**Survey of maximum gap near the Fermi level and maximum atomic spin moment across point defects in crystals that contain magnesium**

The table below gives the maximum gap near the Fermi level and maximum atomic spin moment of 9 point defects in crystals that contain magnesium, calculated with PBE0@PBE in GPAW 26.7.0. The geometries used here are not relaxed with the same method as the properties. They come from an earlier relaxation with PBE.

```json
[
  {"crystal": "Mg2SiGeN4", "crystal structure": "Pc", "defect": "Bi-doped, cell of 32 atoms", "max. gap near the Fermi level (eV)": 1.8, "max. spin moment of an atom (μB)": 0.114},
  {"crystal": "CaMgC4", "crystal structure": "Cm", "defect": "C vacancy (site 4 of 4), cell of 23 atoms", "max. gap near the Fermi level (eV)": 2.3, "max. spin moment of an atom (μB)": 0.468},
  {"crystal": "MgGa2O4", "crystal structure": "spinel", "defect": "Mg vacancy, cell of 27 atoms", "max. gap near the Fermi level (eV)": 2.4, "max. spin moment of an atom (μB)": 0.286},
  {"crystal": "Mg2C2S3O3", "crystal structure": "C2", "defect": "N-doped, cell of 30 atoms", "max. gap near the Fermi level (eV)": 2.5, "max. spin moment of an atom (μB)": 0.189},
  {"crystal": "MgZnSi2N4", "crystal structure": "P2_1", "defect": "12.5% C", "max. gap near the Fermi level (eV)": 2.5, "max. spin moment of an atom (μB)": 0.204},
  {"crystal": "MgGeO3", "crystal structure": "C2/c", "defect": "25% Li", "max. gap near the Fermi level (eV)": 2.7, "max. spin moment of an atom (μB)": 0.256},
  {"crystal": "Mg2Zr3O8", "crystal structure": "P6_3mc", "defect": "La-doped, cell of 26 atoms", "max. gap near the Fermi level (eV)": 3.5, "max. spin moment of an atom (μB)": 0.262},
  {"crystal": "MgZnF4", "crystal structure": "P-42_1m", "defect": "Sb-doped, cell of 24 atoms", "max. gap near the Fermi level (eV)": 3.7, "max. spin moment of an atom (μB)": 0.326},
  {"crystal": "MgF2", "crystal structure": "P4_2/mnm", "defect": "F vacancy, +1.5% biaxial strain in the (001) plane, cell of 23 atoms", "max. gap near the Fermi level (eV)": 6.2, "max. spin moment of an atom (μB)": 0.039}
]
```

The largest maximum atomic spin moment in the table belongs to the C vacancy in CaMgC4 (0.468 μB). The smallest maximum atomic spin moment belongs to the F vacancy in MgF2 (0.039 μB). There is no evident trend linking the maximum atomic spin moment to the maximum gap near the Fermi level across these entries.